The table below lists the distance to the site's neighbours and change in volume per atom of 9 point defects in crystals that contain oxygen, as calculated with PBEsol in VASP 6.6.1.

| crystal | crystal structure | defect | mean distance to neighbours (Å) | change in volume (%) |
|---|---|---|---|---|
| TaWO4 | Cmmm | 12.5% Br | 2.4658 | 11.33 |
| MgGeO3 | Cm | 25% Ga | 2.0350 | 1.69 |
| TaNbO5 | P2/m | Zr-doped, cell of 28 atoms | 2.0768 | 1.46 |
| BaSnO3 | cubic perovskite | Sb-doped, cell of 35 atoms | 2.0338 | 1.28 |
| HfTi3O8 | Cm | 11.1% Nb | 1.8061 | 1.23 |
| SiO2 | P1 | Ge-doped, cell of 24 atoms | 1.7447 | 1.13 |
| CaMoO4 | I4_1/a | 6.25% N | 1.8229 | 0.60 |
| MgZn2O3 | P3m1 | 5.56% N | 1.9616 | 0.10 |
| MgZnO2 | Amm2 | N-doped, −0.5% biaxial strain in the (10-10) plane, cell of 32 atoms | 2.0173 | 0.03 |

Among all entries, the distance to the site's neighbours is largest for TaWO4 with 12.5% Br, with 2.4658 Å, and smallest for Ge-doped SiO2, with 1.7447 Å. Crystals with a larger change in volume per atom tend to have a larger distance to the site's neighbours as well, although the relation is not strict. The comparison of HfTi3O8 with 11.1% Nb with N-doped MgZnO2 runs against this tendency. Although the change in volume per atom of HfTi3O8 with 11.1% Nb is larger, at 1.23 % compared with 0.03 %, its distance to the site's neighbours of 1.8061 Å is smaller than the 2.0173 Å of N-doped MgZnO2. Likewise, Ge-doped SiO2 has a larger change in volume per atom than MgZn2O3 with 5.56% N (1.13 % and 0.10 %, respectively), while the distance to the site's neighbours of Ge-doped SiO2, 1.7447 Å, is smaller than the value of 1.9616 Å found for MgZn2O3 with 5.56% N.